Lattice parameter b and lattice parameter a across crystals of space group C222 that contain silicon

So we have 12 crystals of space group C222 that contain silicon. For each, the table shows the lattice parameter b and lattice parameter a, calculated with PBE. The code was the unnamed code.

| crystal | b (Å) | a (Å) |
|---|---|---|
| Zr2Ni2PtRuSi4 | 10.08 | 5.43 |
| Zr2Ni2IrRuSi4 | 10.08 | 5.41 |
| ZrHfSi2O8 | 9.90 | 5.31 |
| HfSi2O6 | 9.90 | 5.21 |
| Zr2CoNi2RuSi4 | 9.87 | 5.37 |
| Si2SnO6 | 9.61 | 5.24 |
| Si2GeO6 | 9.10 | 5.17 |
| Ta2NbSi2Ge4 | 8.56 | 4.94 |
| TiTa2NbSi8 | 8.39 | 4.81 |
| Si2CO6 | 8.17 | 4.92 |
| TiMo2Si6 | 8.10 | 4.70 |
| Cr2MoSi6 | 7.76 | 4.51 |

Split the table. The 4 crystals that contain zirconium have a mean lattice parameter b of 9.98 Å. The others have 8.70 Å. Put the lattice parameter a next to the lattice parameter b. Mostly, when one goes up, so does the other. But look at Zr2CoNi2RuSi4 and HfSi2O6. Zr2CoNi2RuSi4 has the larger lattice parameter a, 5.37 Å against 5.21 Å. Yet its lattice parameter b is smaller: 9.87 Å against 9.90 Å.